This table holds calculated formation energy and minimum optical phonon frequency for 6 crystals of four elements. The method is PBE, the program VASP 6.6.1.

| crystal | structure | formation energy (eV/atom) | min. optical phonon at Γ (cm⁻¹) |
|---|---|---|---|
| AlCoAgRu | F-43m | 0.143 | 140 |
| Ga4SbAsP2 | Pmm2 | -0.290 | 60 |
| Mg2CdHgTe4 | Cm | -0.586 | 25 |
| CdHgTeS | P-4m2 | -0.311 | 17 |
| KTi2BiO6 | P4/mmm | -2.400 | -179 |
| Ca2SbPO6 | Fm-3m | -2.044 | -204 |

Of all entries, AlCoAgRu has the highest formation energy (0.143 eV/atom) and KTi2BiO6 the lowest (-2.400 eV/atom). Crystals with a higher formation energy mostly have a higher minimum optical phonon frequency as well. Compare CdHgTeS with Mg2CdHgTe4: formation energy -0.311 eV/atom against -0.586 eV/atom, minimum optical phonon frequency 17 cm⁻¹ against 25 cm⁻¹. The formation energy of CdHgTeS is higher, and still its minimum optical phonon frequency is lower. The table lists imaginary phonon frequencies as negative numbers, and any such value shows that the structure is unstable in this form.